Crystals that contain manganese: calculated net spin moment per atom, mean nearest-neighbour distance and density of states near the Fermi level

The table lists the net spin moment per atom, mean nearest-neighbour distance and density of states near the Fermi level of 11 crystals that contain manganese, calculated with PBEsol in GPAW.

| crystal | net moment per atom (μB) | mean nearest-neighbour distance (Å) | DOS within 0.2 eV of the Fermi level (states/eV per atom) |
|---|---|---|---|
| MnAs (rock salt) | 1.741 | 2.5315 | 0.63 |
| Mn2FePd4Pt (Pmm2) | 1.514 | 2.6586 | 0.86 |
| Mn2GaB (Pmn2_1) | 0.952 | 2.1134 | 0.62 |
| Mn2FeCoGe2 (P-6m2) | 0.924 | 2.3766 | 0.72 |
| MnAs (Pnma) | 0.794 | 2.3346 | 0.53 |
| Mn2Al3Co (P4/mmm) | 0.751 | 2.5094 | 0.47 |
| BaNbMnP2 (I-4m2) | 0.354 | 2.6146 | 0.53 |
| KMnCu3S4 (P-43m) | 0.333 | 2.2983 | 0.59 |
| La2MnGa6 (Fm-3m) | 0.258 | 2.6396 | 0.34 |
| Mn3Sn (I4/mmm) | 0.243 | 2.6592 | 0.62 |
| MnCrB8 (C2/m) | 0.051 | 1.7856 | 0.19 |

The net spin moment per atom ranges from 0.051 μB for MnCrB8 to 1.741 μB for MnAs (rock salt). As a tendency, the density of states near the Fermi level increases with the net spin moment per atom. An exception appears when Mn2Al3Co is compared with Mn3Sn. With a net spin moment per atom of 0.751 μB against 0.243 μB, Mn2Al3Co has the larger net spin moment per atom, while its density of states near the Fermi level (0.47 states/eV per atom) is lower than that of Mn3Sn (0.62 states/eV per atom).